Calculated outward shift of the neighbours, maximum shift of a host atom, density of states near the Fermi level and defect formation energy for carbon vacancies in crystals that contain carbon

Here are 9 carbon vacancies in crystals that contain carbon with their outward shift of the neighbours, maximum shift of a host atom, density of states near the Fermi level and defect formation energy. These values come from r2SCAN calculations run in the unnamed plane-wave code.

| crystal | crystal structure | defect | mean outward shift of neighbours (Å) | max. shift of a host atom (Å) | DOS within 0.4 eV of the Fermi level (states/eV per atom) | defect formation energy (eV) |
|---|---|---|---|---|---|---|
| GePb4C3 | P-4m2 | C vacancy (site 1 of 2), cell of 31 atoms | −0.19 | 0.495 | 0.23 | −2.942 |
| Si5C3 | P3m1 | C vacancy (site 2 of 3), cell of 31 atoms | −0.28 | 1.204 | 0.09 | −0.913 |
| TiC | R-3m | C vacancy, +3% biaxial strain in the (111) plane, cell of 31 atoms | 0.10 | 0.097 | 0.22 | 1.036 |
| Nb2C | CdI2 type | C vacancy, −1% biaxial strain in the (0001) plane, cell of 26 atoms | 0.04 | 0.048 | 0.55 | 1.293 |
| Hf5NbC6 | P-3m1 | C vacancy (site 1 of 3), cell of 47 atoms | 0.07 | 0.079 | 0.21 | 1.934 |
| Nb3CN2 | P-6m2 | C vacancy, cell of 23 atoms | 0.03 | 0.035 | 0.30 | 2.065 |
| Ta4GeC3 | P-43m | C vacancy, cell of 63 atoms | −0.09 | 0.102 | 0.43 | 2.240 |
| Ti3VSi2C2 | P3m1 | C vacancy (next to 6 Ti), cell of 31 atoms | 0.05 | 0.053 | 0.53 | 2.962 |
| Si6GeSnC6 | R3m | C vacancy (site 5 of 6), cell of 41 atoms | 0.00 | 0.216 | 0.16 | 3.656 |

Looking down the columns, crystals with a higher density of states near the Fermi level usually show a smaller maximum shift of a host atom. The C vacancy in GePb4C3 and the C vacancy in Hf5NbC6 go against the trend. The density of states near the Fermi level is higher for the C vacancy in GePb4C3 (0.23 states/eV per atom versus 0.21 states/eV per atom), but the maximum shift of a host atom of the C vacancy in GePb4C3 (0.495 Å) is larger than that of the C vacancy in Hf5NbC6 (0.079 Å). If you take the 3 entries that contain silicon, their maximum shift of a host atom averages 0.491 Å. For the others the average is 0.143 Å. These are neutral defects, with energies given for exchange of atoms with the pure elements.